Calculations with PBEsol in GPAW 26.7.0 gave the band gaps shown below for 13 crystals that contain selenium. Before these calculations, all structures had been relaxed with PBE. The mean atomic mass is given for reference. It comes from the formula, not from the calculations. Band gaps calculated with PBEsol are usually smaller than measured ones.

```
crystal	mean atomic mass (u)	band gap (eV)
TiNbTe2Se2 (Pm)	92.32	0.0
ZnCd3TeSeS2 (Pm)	84.16	0.4
TiTlAsSe5 (P-1)	90.25	0.8
Se3S5 (I4/mmm)	49.65	0.0
SnPb2Te2Se (Imm2)	144.55	0.6
Zr2SeO3 (Pmm2)	51.57	1.2
SrSnSe2 (R-3m)	91.07	1.0
ZnPbSe2 (P3m1)	107.63	0.7
HgAsSe2 (R-3m)	108.36	0.0
Mg2Sn2TeSe2S (Pmmm)	75.45	0.0
BaAu2Se2 (I4/mmm)	137.84	0.0
SnPbTeSe (R3m)	133.12	0.2
MgSn4Te2Se3 (Cm)	99.13	0.2
```

The band gap does not follow the mean atomic mass in any clear way here.